How point defects in crystals that contain titanium compare: change in volume per atom, distance to the site's neighbours and density of states near the Fermi level

This table covers 12 point defects in crystals that contain titanium. Its columns show the change in volume per atom, distance to the site's neighbours and density of states near the Fermi level. Each value is the result of a calculation with PBEsol, done in GPAW.

| crystal | crystal structure | defect | change in volume (%) | mean distance to neighbours (Å) | DOS within 0.4 eV of the Fermi level (states/eV per atom) |
|---|---|---|---|---|---|
| ScTiH4 | R-3m | Zr-doped, cell of 24 atoms | 3.4 | 2.032 | 0.310 |
| HfTi3N4 | P4/mmm | 25% C | 1.5 | 2.125 | 0.342 |
| Ti4Nb2C3N3 | Pm | 25% W | 0.5 | 2.155 | 0.368 |
| Ti2GeC | P6_3/mmc | 12.5% Si | 3.3 | 2.301 | 0.409 |
| TiCrB4 | P6/mmm | 6.25% C | -0.4 | 1.682 | 0.495 |
| Ti2TaNbSi4 | Pmmm | Ge-doped, cell of 32 atoms | 0.5 | 2.825 | 0.512 |
| Cs2TiPCl | P-6m2 | As-doped, cell of 35 atoms | 0.9 | 2.557 | 0.562 |
| TiAl4Mo | Amm2 | 25% W, −1% biaxial strain in the (010) plane | -0.1 | 2.796 | 0.621 |
| Ti2Cu | I4/mmm | Hf-doped, cell of 27 atoms | 1.3 | 2.855 | 0.759 |
| YTiSi | P4/nmm | 25% Al | 2.2 | 2.883 | 1.160 |
| TiCo2 | cubic Laves | 25% Sc | 2.2 | 2.793 | 1.357 |
| Ti2Rh | I4/mcm | 12.5% Ag | 0.8 | 2.687 | 1.519 |

There is a clear trend. A larger distance to the site's neighbours tends to come with a higher density of states near the Fermi level. A few crystals may break it. Ge-doped Ti2TaNbSi4 and Ti2Rh with 12.5% Ag go against the trend. The distance to the site's neighbours is 2.825 Å for Ge-doped Ti2TaNbSi4 and 2.687 Å for Ti2Rh with 12.5% Ag. But the density of states near the Fermi level is 0.512 states/eV per atom for Ge-doped Ti2TaNbSi4 and 1.519 states/eV per atom for Ti2Rh with 12.5% Ag, so it is lower for Ge-doped Ti2TaNbSi4. Similar distance to the site's neighbours does not mean similar density of states near the Fermi level. Ge-doped Ti2TaNbSi4 and TiCo2 with 25% Sc show this, with a distance to the site's neighbours of 2.825 Å and 2.793 Å but a density of states near the Fermi level of 0.512 states/eV per atom and 1.357 states/eV per atom. The density of states near the Fermi level ranges from 0.310 states/eV per atom for Zr-doped ScTiH4 up to 1.519 states/eV per atom for Ti2Rh with 12.5% Ag.